For 12 magnesium-doped crystals that contain zinc I computed the change in volume per atom and distance to the site's neighbours using PET-OMAD-S as implemented in UPET. The values are collected below.

| crystal | crystal structure | defect | change in volume (%) | mean distance to neighbours (Å) |
|---|---|---|---|---|
| ZnIr2B2 | I4/mmm | Mg-doped, cell of 25 atoms | 0.96 | 2.756 |
| ZnAl4Pd | I222 | Mg-doped, −1.2% biaxial strain in the (100) plane, cell of 24 atoms | 1.31 | 2.701 |
| Zn2Cd3S5 | Cm | Mg-doped, cell of 30 atoms | -0.64 | 2.437 |
| ZnCdSe2 | R3m | Mg-doped, cell of 28 atoms | 1.08 | 2.592 |
| ZnO | rock salt | Mg-doped, cell of 32 atoms | -0.23 | 2.117 |
| ZnCu | CsCl type | Mg-doped, cell of 32 atoms | 1.10 | 2.589 |
| SrZn13 | Fm-3c | Mg-doped, cell of 28 atoms | 1.55 | 2.675 |
| Ta6ZnNi | Pm-3 | Mg-doped, cell of 32 atoms | 0.73 | 2.879 |
| LiZnN | half-Heusler | Mg-doped, cell of 48 atoms | 1.74 | 2.097 |
| ZnPb | CsCl type | Mg-doped, cell of 32 atoms | 0.72 | 3.192 |
| CdZnS2 | P3m1 | Mg-doped, cell of 36 atoms | 0.88 | 2.463 |
| Ca2ZnSi2Ge | Pmm2 | Mg-doped, cell of 24 atoms | 2.32 | 2.484 |

The change in volume per atom ranges from -0.64 % for Mg-doped Zn2Cd3S5 to 2.32 % for Mg-doped Ca2ZnSi2Ge. Knowing the distance to the site's neighbours of a crystal in this table tells me little about its change in volume per atom.